## Results for films with (110) faces: ionisation energy, band gap and electron affinity

The table below lists the ionisation energy, band gap and electron affinity of 9 films with (110) faces, calculated with LDA in Quantum ESPRESSO 7.5. Before these calculations, the structures had been relaxed with another method, PBE.

| crystal | crystal structure | film | ionisation energy (eV) | band gap (eV) | electron affinity (eV) |
|---|---|---|---|---|---|
| LaH3(110) | Fm-3m | 5.9 Å | 2.89 | 0.91 | 1.977 |
| In2SbAs(110) | – | 9 Å, Sb at the surface | 4.68 | 0.44 | 4.247 |
| InAs(110) | – | 9 Å, As at the surface | 5.11 | 0.66 | 4.446 |
| InP(110) | zinc blende | 12.6 Å | 5.36 | 0.84 | 4.517 |
| InN(110) | zinc blende | 8.9 Å | 5.55 | 0.40 | 5.150 |
| CdSe(110) | – | 13 Å, Se at the surface | 5.90 | 0.91 | 4.997 |
| CsTlI2(110) | – | 11 Å, Tl at the surface | 6.03 | 2.65 | 3.380 |
| AgGaS2(110) | I-42d | 8.2 Å | 6.19 | 1.46 | 4.737 |
| SiO2(110) | I-4 | 6.3 Å | 8.40 | 3.33 | 5.067 |

In most cases, the crystals whose band gap is larger are also those whose ionisation energy is higher. Not every pair fits. Take LaH3(110) (band gap 0.91 eV, ionisation energy 2.89 eV) and InN(110) (band gap 0.40 eV, ionisation energy 5.55 eV): LaH3(110) has the larger band gap, yet its ionisation energy is lower.

If you split the table into the 4 crystals that contain indium and the rest, the mean band gap is 0.58 eV for the first group and 1.85 eV for the second. The largest band gap in the table belongs to SiO2(110) and the smallest band gap to InN(110).